## Calculated surface energy and work function of films that contain niobium

We ran PBE calculations in Quantum ESPRESSO 7.5 for 12 films that contain niobium and report their surface energy and work function in the following table.

```
crystal	crystal structure	film	surface energy (J/m²)	work function (eV)
NbNi2Ge(100)	Pmmn	8.0 Å	1.89	4.51
TaNbP2(010)	Imm2	6.7 Å	2.61	4.80
TaNbTc2(110)	Heusler	6.8 Å	2.88	4.65
Nb2AsP(010)	Cm	8.5 Å	2.41	4.46
NbNi3(100)	Pmmn	6.4 Å	2.12	4.69
NbB(001)	Cmcm	7.9 Å	3.22	3.46
NbC(110)	rock salt	14.3 Å	2.99	3.88
NbMo2(100)	Fmmm	6.4 Å	3.20	3.81
TiNbRu2(110)	Heusler	6.6 Å	2.18	4.51
NbWO4(010)	Cmmm	10.7 Å	1.15	4.63
Nb2CN(100)	Imm2	7.5 Å	2.68	3.98
NbN(11-20)	WC type	8.9 Å	2.86	4.09
```

The surface energy ranges from 1.15 J/m² for NbWO4(010) to 3.22 J/m² for NbB(001). As a rule, the surface energy tends to be lower where the work function is larger. Compare TaNbP2(010) and NbNi2Ge(100): TaNbP2(010) has a larger work function, 4.80 eV against 4.51 eV, and still its surface energy of 2.61 J/m² is higher than the 1.89 J/m² of NbNi2Ge(100). With 4.65 eV and 4.63 eV, TaNbTc2(110) and NbWO4(010) are nearly equal in work function, yet the surface energy is 2.88 J/m² for TaNbTc2(110) and 1.15 J/m² for NbWO4(010).